Below are 15 crystals of space group P-43m. Their lattice parameter a and density were computed at the CHGNet 0.3.0 level with the chgnet package. The calculations do not produce the mean atomic mass. That value is fixed by the composition of each crystal.

```
crystal	a (Å)	mean atomic mass (u)	density (g/cm³)
Ga4Bi3P	6.165	117.1	6.640
Ge5Sn3	6.122	89.9	5.205
GaIn3As4	6.077	89.2	5.283
NaLi4Ag3S4	6.062	41.9	3.747
Ga4Sb3P	6.002	84.4	5.185
GaIn3P4	5.809	67.3	4.558
Si3Ge4Sn	5.753	61.7	4.303
GaAl3As4	5.739	56.3	3.957
Ga4As3P	5.678	66.8	4.849
Si3Ge5	5.654	55.9	4.111
AlB3Sb4	5.515	68.3	5.409
Ge7C	5.449	65.1	5.343
InB3As4	5.170	55.9	5.370
InCoF4	4.739	41.6	3.897
SiGe3C4	4.544	36.8	5.202
```

The largest lattice parameter a in the table belongs to Ga4Bi3P, at 6.165 Å. The smallest belongs to SiGe3C4, at 4.544 Å. The lattice parameter a and the mean atomic mass go roughly hand in hand here. A larger lattice parameter a generally comes with a higher mean atomic mass. NaLi4Ag3S4 and AlB3Sb4 run against this tendency. Although NaLi4Ag3S4 has the larger lattice parameter a (6.062 Å, compared with 5.515 Å for AlB3Sb4), its mean atomic mass of 41.9 u is lower than the 68.3 u of AlB3Sb4.